Each row is one of 6 iodine vacancies. The columns give gap between filled and empty levels and maximum shift of a host atom. Every value was calculated with PBE, using GPAW 26.7.0.

| crystal | crystal structure | defect | gap between filled and empty levels (eV) | max. shift of a host atom (Å) |
|---|---|---|---|---|
| LiI | wurtzite | I vacancy, −1.2% biaxial strain in the (0001) plane, cell of 35 atoms | 0.674 | 0.2 |
| GeI2 | – | I vacancy, sheet, cell of 35 atoms | 0.335 | 0.2 |
| SrI2 | Pnma | I vacancy (3-fold site), cell of 23 atoms | 0.307 | 0.1 |
| TlI | rock salt | I vacancy, cell of 31 atoms | 0.000 | 0.1 |
| PbIF | – | I vacancy, sheet, cell of 23 atoms | 0.000 | 0.2 |
| Zn2PI | – | I vacancy, sheet, cell of 35 atoms | 0.000 | 0.8 |

Knowing the gap between filled and empty levels of a crystal here says little about its maximum shift of a host atom.